Films with (010) faces that contain oxygen: electron affinity and minimum direct gap

This table holds calculated electron affinity and minimum direct gap for 8 films with (010) faces that contain oxygen. The method was vdW-DF-C09, and the program was SIESTA 5.4.2. The structures used here had been relaxed with PBEsol.

| crystal | crystal structure | film | electron affinity (eV) | minimum direct gap (eV) |
|---|---|---|---|---|
| Li4TaAlO6(010) | Amm2 | 5.2 Å | 2.10 | 3.2 |
| Li3Al2GaO6(010) | C2/m | 8.5 Å | 2.72 | 3.4 |
| LiHC2O2(010) | P-1 | 14.1 Å | 3.27 | 3.0 |
| Bi4PClO4(010) | C2/m | 7.7 Å | 3.47 | 1.0 |
| Ta2O5(010) | Pmmn | 6.5 Å | 3.65 | 2.9 |
| TaNbO5(010) | Cm | 3.8 Å | 3.91 | 2.7 |
| AlInCu2O4(010) | C2/m | 4.6 Å | 4.45 | 0.5 |
| V2CdO6(010) | C2/m | 5.3 Å | 4.89 | 2.2 |

The largest electron affinity is that of V2CdO6(010), at 4.89 eV, and the smallest is that of Li4TaAlO6(010), at 2.10 eV. As a rule, though not in every case, the crystals with a larger minimum direct gap have a smaller electron affinity.

The tendency fails for TaNbO5(010) and Bi4PClO4(010): minimum direct gap 2.7 eV against 1.0 eV, electron affinity 3.91 eV against 3.47 eV. The crystal with the larger minimum direct gap, TaNbO5(010), has the larger electron affinity. For the 3 crystals that contain lithium, the electron affinity averages 2.70 eV. The remaining crystals average 4.07 eV.